Calculated mean nearest-neighbour distance and density of crystals of four elements

With PET-OMat-S+D3(BJ) in UPET 0.3.1, the mean nearest-neighbour distance and density were calculated for 11 crystals of four elements. The table collects the results. The column for mean atomic mass comes straight from the formula of each crystal, not from the calculations.

```
crystal,mean nearest-neighbour distance (Å),mean atomic mass (u),density (g/cm³)
Ga2In2TeSe3 (P3m1),2.61,91.7,5.4
ZrHfSnS6 (P3m1),2.56,64.5,4.9
Sc2AlInN4 (Pmm2),2.17,36.0,5.5
Zn3BeSeS3 (R3m),2.21,47.5,4.2
H4CSN2 (Pnma),1.15,9.5,1.5
K2SrH2Br2 (P4/mmm),2.82,46.8,2.5
Ca2TiGeN4 (I-4),2.02,32.1,3.9
W3MoSe4S4 (Pmm2),2.47,91.0,8.1
GaSb2AsP2 (Cm),2.48,75.0,4.7
AlIn4Sb2P3 (Cm),2.54,82.3,4.9
CdPbTeSe (Pmm2),2.80,131.5,5.9
```

Sorting by density brings out a trend: the mean atomic mass is mostly higher where the density is higher, even if not in every case. Not every pair follows this. Sc2AlInN4 has a higher density than GaSb2AsP2, 5.5 g/cm³ against 4.7 g/cm³, yet its mean atomic mass is lower: 36.0 u against 75.0 u. The lower density of GaSb2AsP2, despite heavier atoms than in Sc2AlInN4, comes from the space each atom occupies. In GaSb2AsP2 this is 26.73 Å³, against 10.93 Å³ in Sc2AlInN4. Of all entries, W3MoSe4S4 has the highest density (8.1 g/cm³) and H4CSN2 the lowest (1.5 g/cm³). For Ga2In2TeSe3 the density is 5.4 g/cm³, for Sc2AlInN4 it is 5.5 g/cm³, almost the same. The mean atomic mass differs clearly, with 91.7 u for Ga2In2TeSe3 and 36.0 u for Sc2AlInN4.